Density of states near the Fermi level and maximum atomic spin moment of single layers: calculated values

The table below gives the density of states near the Fermi level and maximum atomic spin moment of 18 single layers, calculated with LDA in SIESTA 5.4.2.

```
crystal,DOS within 0.2 eV of the Fermi level (states/eV per atom),max. spin moment of an atom (μB)
CuBr2,1.415,0.3
MnCoTeSe,0.925,1.4
NbVS4,0.907,0.0
MnPTe3,0.886,1.7
MnS,0.825,1.1
VSeS,0.770,0.0
MnPSe3,0.713,1.8
IrMoS4,0.691,0.0
CrPI,0.666,2.3
Zn3FeBr8,0.611,3.4
CrCoTeSe,0.601,1.8
YMoSe3,0.593,0.9
HfVS4,0.576,0.6
HfVTe4,0.566,1.5
VSnS4,0.521,0.2
NbCrTe4,0.507,2.6
HfVSe4,0.504,1.2
VSn2Se3S3,0.327,0.4
```

The density of states near the Fermi level does not follow the maximum atomic spin moment in any clear way here. In the table, CuBr2 has the highest density of states near the Fermi level and VSn2Se3S3 the lowest density of states near the Fermi level, with values of 1.415 states/eV per atom and 0.327 states/eV per atom respectively.